The table below lists the maximum atomic spin moment and band gap of 8 crystals that contain nickel, calculated at the HSEsol level with the unnamed code. Relaxed structures from PBEsol served as the starting point for these calculations. The mean atomic mass is derived from the formula, not from the calculations.

| crystal | mean atomic mass (u) | max. spin moment of an atom (μB) | band gap (eV) |
|---|---|---|---|
| CaCoNiGe2 (I-4m2) | 60.6 | 1.6 | 0.0 |
| In2NiS4 (spinel) | 59.5 | 1.3 | 0.0 |
| NiWO4 (P2/c) | 51.1 | 1.7 | 3.1 |
| AlNi3 (Cu3Au type) | 50.8 | 0.5 | 0.0 |
| Ni4N (Pm-3m) | 49.8 | 0.8 | 0.0 |
| InNi2SbO6 (R3) | 45.0 | 1.7 | 2.5 |
| InNi2AsO6 (R3) | 40.3 | 1.7 | 2.5 |
| InNi2PO6 (R3) | 35.9 | 1.7 | 3.4 |

Averaged over the 4 crystals that contain oxygen, the maximum atomic spin moment is 1.7 μB. For the others the mean is 1.1 μB. On the whole, crystals with a larger band gap also have a larger maximum atomic spin moment.